The table below gives the density, mean nearest-neighbour distance and formation energy of 11 crystals of three elements, calculated with PBE in VASP. Keep in mind that PBE tends to give slightly larger volumes than measured, which makes the densities slightly too low.

```
crystal	structure	density (g/cm³)	mean nearest-neighbour distance (Å)	formation energy (eV/atom)
Mg2Cu3O5	R3m	4.471	1.9650	-1.303
ZrW2N3	P3m1	10.662	1.9953	-0.374
Hf2Ni3S2	R-3m	9.595	2.3695	-0.524
TaFe6Si6	P6/mmm	7.259	2.4093	-0.416
Al5As2P3	I-4m2	2.865	2.4109	-0.565
Al4SbP3	P-43m	2.917	2.4420	-0.452
Ta3SnSe6	P6_3/mcm	7.738	2.6481	-0.758
Si5GeSb8	Pm	4.245	2.6562	0.358
Zn2AsBr	R-3m	5.579	2.6811	-0.252
Li2PdI6	I4/mmm	4.476	2.9656	-0.521
Ba3Sr2Bi3	P-4m2	5.749	3.6000	-0.655
```

- If we sort the table by formation energy, Si5GeSb8 comes out on top with 0.358 eV/atom and Mg2Cu3O5 at the bottom with -1.303 eV/atom.
- In this table there is no clear relation between mean nearest-neighbour distance and formation energy.
- Take Mg2Cu3O5 and ZrW2N3. Their mean nearest-neighbour distances are close, 1.9650 Å and 1.9953 Å, while their formation energies are clearly apart, -1.303 eV/atom and -0.374 eV/atom.